### Shear modulus, elastic constant C11, bulk modulus and elastic constant C33 across crystals of space group R3c

For 16 crystals of space group R3c I calculated the shear modulus, elastic constant C11, bulk modulus and elastic constant C33 with PET-MAD-S 1.6, using UPET, and collected the results in the table below.

| crystal | shear modulus (GPa) | C11 (GPa) | bulk modulus (GPa) | C33 (GPa) |
|---|---|---|---|---|
| CaHgI3 | 4 | 25.2 | 21 | 23.2 |
| Na3AsS3 | 14 | 51.9 | 25 | 28.6 |
| SrHgBr3 | 6 | 31.2 | 26 | 33.4 |
| CaHgBr3 | 6 | 34.5 | 28 | 32.3 |
| HgPbF3 | 10 | 76.2 | 45 | 44.9 |
| Cu3AsS3 | 20 | 85.0 | 46 | 53.7 |
| SrHgF3 | 11 | 80.9 | 48 | 40.6 |
| LiAgH3 | 23 | 80.3 | 48 | 69.1 |
| LiSbS3 | 27 | 81.0 | 51 | 95.1 |
| CaHgF3 | 19 | 98.4 | 57 | 53.7 |
| GaInS3 | 14 | 123.0 | 75 | 115.1 |
| AlInS3 | 42 | 159.3 | 88 | 142.6 |
| LiNbO3 | 63 | 193.7 | 108 | 224.3 |
| LiTaO3 | 89 | 231.3 | 127 | 267.2 |
| HfZnO3 | 82 | 315.9 | 180 | 244.0 |
| ZnSiO3 | 152 | 525.5 | 250 | 410.5 |

Elastic constant C33 and shear modulus broadly move in the same direction in this set: a higher elastic constant C33 tends to come with a higher shear modulus. For HgPbF3 and Na3AsS3, the elastic constant C33 is 44.9 GPa and 28.6 GPa, and the shear modulus is 10 GPa and 14 GPa. Here the crystal with the higher elastic constant C33 has the lower shear modulus, against the tendency. If you sort by shear modulus, ZnSiO3 comes out on top with 152 GPa and CaHgI3 at the bottom with 4 GPa. If you take the 4 entries that contain oxygen, their shear modulus averages 96 GPa. For the others the average is 16 GPa.